This brief covers 14 crystals of space group P3m1 that contain antimony. Their formation energy, lattice parameter a, density and band gap were calculated with SCAN, run in VASP 6.6.1.

| crystal | formation energy (eV/atom) | a (Å) | density (g/cm³) | band gap (eV) |
|---|---|---|---|---|
| Ca2SbI | −1.43 | 4.7158 | 3.5 | 1.9 |
| Al3SbAsP | −0.45 | 4.0745 | 3.6 | 0.7 |
| Al3SbAs2 | −0.43 | 4.1272 | 3.9 | 1.0 |
| Ba2SbI | −1.57 | 5.1572 | 4.1 | 1.8 |
| ScGaSb2 | −0.26 | 4.4340 | 4.6 | 0.6 |
| AlGa2SbAs2 | −0.29 | 4.1320 | 4.9 | 0.0 |
| GaAlSb2 | −0.17 | 4.3311 | 4.9 | 0.3 |
| AlGaInSb3 | −0.16 | 4.4361 | 5.2 | 0.0 |
| GaInSbP | −0.23 | 4.2223 | 5.2 | 0.2 |
| Ga3SbAs2 | −0.27 | 4.1151 | 5.4 | 0.0 |
| Ga2BSbAs2 | −0.09 | 3.9021 | 5.5 | 0.9 |
| GaInSb2 | −0.13 | 4.4540 | 5.6 | 0.0 |
| GaInSbN | 0.08 | 3.8895 | 6.2 | 0.0 |
| NiAuSnSb | −0.25 | 4.1148 | 10.6 | 0.0 |

As a tendency, a larger band gap goes with a lower density. For Ga2BSbAs2 and AlGa2SbAs2 the order is different: Ga2BSbAs2 has the larger band gap (0.9 eV versus 0.0 eV), while its density (5.5 g/cm³) is higher than that of AlGa2SbAs2 (4.9 g/cm³).